I ran RPBE calculations in SIESTA 5.4.2 for 6 crystals that contain gallium, and the table gives their elastic constant C44, elastic constant C12 and formation energy.

```
crystal      structure  C44 (GPa)  C12 (GPa)  formation energy (eV/atom)
Li3GaIn            R3m      21.42      11.68                     −0.2934
GaAs       zinc blende      50.99      41.37                     −0.3847
AlGaInP3          P3m1      35.49      39.22                     −0.4071
Sc3GaC           Pm-3m      78.42      34.56                     −0.7130
GaInCu2O4        P-3m1      13.84      65.57                     −1.1131
ScGaCu2O4        P-3m1      20.64      62.35                     −1.7824
```

Crystals with a higher formation energy mostly have a lower elastic constant C12. The tendency does not hold for GaAs and Sc3GaC. With −0.3847 eV/atom against −0.7130 eV/atom, GaAs has the higher formation energy, but its elastic constant C12, 41.37 GPa, is higher than that of Sc3GaC, 34.56 GPa. Of the crystals in the table, Li3GaIn has the highest formation energy, at −0.2934 eV/atom, and ScGaCu2O4 has the lowest formation energy, at −1.7824 eV/atom. Calculations of this kind do not show whether all of these crystals can be made, and some of them exist only on paper.